Values of work function, mean nearest-neighbour distance and surface energy were computed with PBEsol in VASP for 7 films with (100) faces that contain nitrogen. They are listed below.

| crystal | crystal structure | film | work function (eV) | mean nearest-neighbour distance (Å) | surface energy (J/m²) |
|---|---|---|---|---|---|
| LaNiBN(100) | P4/nmm | 7.4 Å | 3.03 | 1.84 | 1.75 |
| Ti5MoN6(100) | C2/m | 13.4 Å | 3.43 | 2.06 | 2.82 |
| Hf4CN(100) | Cmmm | 15.0 Å | 3.63 | 2.22 | 2.60 |
| MgGaN(100) | P4/nmm | 7.9 Å | 3.74 | 1.93 | 1.51 |
| TaWN2(100) | Imm2 | 8.7 Å | 4.51 | 2.12 | 2.58 |
| In5AsP2N2(100) | I-4m2 | 7.9 Å | 4.69 | 2.30 | 0.65 |
| AlSnBrN2(100) | I-4m2 | 5.5 Å | 5.23 | 2.04 | 0.98 |

The work function and the surface energy tend to change in opposite directions: crystals with a larger work function mostly have a lower surface energy. One exception is Hf4CN(100). Its work function is larger than that of LaNiBN(100) (3.63 eV against 3.03 eV), but its surface energy, 2.60 J/m², is higher than that of LaNiBN(100), 1.75 J/m². Ti5MoN6(100) has the highest surface energy (2.82 J/m²) and In5AsP2N2(100) the lowest (0.65 J/m²).